Results for crystals of space group I-42d: formation energy, longitudinal speed of sound and effective electron mass

Listed below are the formation energy, longitudinal speed of sound and effective electron mass of 7 crystals of space group I-42d, as calculated with PBEsol using the unnamed code.

| crystal | formation energy (eV/atom) | longitudinal speed of sound (km/s) | electron mass (mₑ) |
|---|---|---|---|
| LiAlS2 | -1.29 | 6.0 | 0.43 |
| LiGaS2 | -1.05 | 5.1 | 0.33 |
| Hf2AlPt2Sb | -0.99 | 4.4 | 0.73 |
| NaGaS2 | -0.97 | 4.2 | 0.27 |
| LiInS2 | -0.96 | 4.2 | 0.29 |
| NaInS2 | -0.87 | 3.5 | 0.27 |
| LiBS2 | -0.86 | 7.2 | 0.41 |

With 7.2 km/s, LiBS2 has the highest longitudinal speed of sound of all crystals in the table, whereas the longitudinal speed of sound of NaInS2 is lowest, at 3.5 km/s. In general, a larger effective electron mass is accompanied by a higher longitudinal speed of sound. One deviation from the trend is found when Hf2AlPt2Sb is compared with LiBS2: with a larger effective electron mass (0.73 mₑ against 0.41 mₑ), Hf2AlPt2Sb nevertheless has a longitudinal speed of sound that is lower (4.4 km/s against 7.2 km/s). When the crystals are divided according to whether they contain lithium, the mean longitudinal speed of sound is 5.6 km/s for the 4 that do and 4.0 km/s for those that do not.